**A table of defect formation energy, maximum shift of a host atom, outward shift of the neighbours and density of states near the Fermi level for point defects in crystals that contain carbon**

For 10 point defects in crystals that contain carbon, the defect formation energy, maximum shift of a host atom, outward shift of the neighbours and density of states near the Fermi level were calculated with r2SCAN in the unnamed code, and the table gathers the results.

```
crystal,crystal structure,defect,defect formation energy (eV),max. shift of a host atom (Å),mean outward shift of neighbours (Å),DOS within 0.4 eV of the Fermi level (states/eV per atom)
HfMoCN,P3m1,"N-on-C antisite, cell of 36 atoms",-1.575,0.02,0.00,0.36
Si4Ge3C,P-43m,"Ge-on-C antisite, cell of 64 atoms",-1.557,0.38,0.38,0.05
Si2Pb3C,I-4m2,"Pb-on-Si antisite, cell of 30 atoms",0.213,0.29,0.21,0.22
Si9GeC4,Cm,"C-on-Si antisite (site 9 of 9), cell of 42 atoms",0.803,0.34,-0.33,0.08
MoC,WC type,"C vacancy, cell of 35 atoms",1.771,0.03,0.02,0.24
TiMo2SiC4,P3m1,"Mo vacancy (site 3 of 4), cell of 47 atoms",2.198,0.31,0.25,0.33
TiW2CN2,P-6m2,"W-on-Ti antisite, cell of 24 atoms",2.379,0.02,-0.01,0.13
Ti2C,Fd-3m,"Ti vacancy, cell of 23 atoms",3.835,0.08,0.08,0.64
NbSiC2,P6_3mc,"C-on-Si antisite, cell of 32 atoms",4.583,0.38,-0.21,0.36
Zr3Ta2C5,R-3m,"Zr vacancy (site 2 of 2), cell of 29 atoms",6.402,0.08,0.08,0.18
```

There is no obvious trend linking density of states near the Fermi level to defect formation energy among these crystals. Averaged over the 3 crystals that contain titanium, the density of states near the Fermi level comes to 0.37 states/eV per atom. For the others it is 0.21 states/eV per atom. The highest density of states near the Fermi level in the table belongs to the Ti vacancy in Ti2C, at 0.64 states/eV per atom, and the lowest density of states near the Fermi level to the Ge-on-C antisite in Si4Ge3C, at 0.05 states/eV per atom. All defects here carry no charge. Their energies assume that atoms are exchanged with the pure elements.